**Table of volume per atom and density, crystals of space group I4/mmm**

Below are volume per atom and density of 10 crystals of space group I4/mmm. The values come from PET-OMAD-S calculations run in UPET 0.3.1. The mass column is derived from the formula alone.

| crystal | volume per atom (Å³) | mean atomic mass (u) | density (g/cm³) |
|---|---|---|---|
| SnPb4Te5 | 32.98 | 158.55 | 7.98 |
| Cd3Te2Se | 25.59 | 111.90 | 7.26 |
| Zr2Sb | 21.91 | 101.40 | 7.69 |
| Au3BrCl2 | 21.04 | 123.62 | 9.76 |
| LaCo2Ge2 | 16.51 | 80.41 | 8.09 |
| V2O5 | 15.22 | 25.98 | 2.84 |
| ZnCd2N2 | 14.38 | 63.64 | 7.35 |
| YIn2BN4 | 12.08 | 48.17 | 6.62 |
| Ba2SrCaTi4O12 | 12.05 | 39.29 | 5.41 |
| YSc2BN4 | 11.27 | 30.71 | 4.53 |

Density ranges from 2.84 g/cm³ for V2O5 to 9.76 g/cm³ for Au3BrCl2. Crystals with a higher mean atomic mass mostly have a higher density as well. The tendency does not hold for Cd3Te2Se and LaCo2Ge2. Despite a higher mean atomic mass (111.90 u against 80.41 u), Cd3Te2Se has a lower density, 7.26 g/cm³ against 8.09 g/cm³. Despite heavier atoms, Cd3Te2Se is less dense than LaCo2Ge2. Its atoms take up more room, 25.59 Å³ per atom against 16.51 Å³. With density equal to mean atomic mass over volume per atom, that explains the difference.